The gap between filled and empty levels, maximum atomic spin moment and defect formation energy of point defects in crystals that contain gallium

Listed below are the gap between filled and empty levels, maximum atomic spin moment and defect formation energy of 6 point defects in crystals that contain gallium, as calculated in VASP 6.6.1 with PBEsol.

```
crystal    crystal structure                                      defect  gap between filled and empty levels (eV)  max. spin moment of an atom (μB)  defect formation energy (eV)
GaInO3                   R3c                Ga vacancy, cell of 39 atoms                                       0.0                              0.33                           9.2
Al3Ga4As7                R3m  Ga vacancy (site 4 of 4), cell of 41 atoms                                       0.0                              0.12                           3.5
GaIn3AsP3                R3m          P-on-Ga antisite, cell of 32 atoms                                       0.0                              0.00                           2.0
GaAlN2                  P3m1           Ga interstitial, cell of 37 atoms                                       0.2                              0.19                           9.0
AlGa2N3                 Imm2                Al vacancy, cell of 29 atoms                                       0.4                              0.42                           9.4
CrGaO3                   R3c                 O vacancy, cell of 39 atoms                                       0.6                              2.90                           4.8
```

On the whole, the maximum atomic spin moment is larger where the gap between filled and empty levels is larger. The tendency does not hold for the Ga interstitial in GaAlN2 and the Ga vacancy in GaInO3. The gap between filled and empty levels is 0.2 eV for the Ga interstitial in GaAlN2 and 0.0 eV for the Ga vacancy in GaInO3, but the maximum atomic spin moment of the Ga interstitial in GaAlN2, 0.19 μB, is smaller than the 0.33 μB of the Ga vacancy in GaInO3.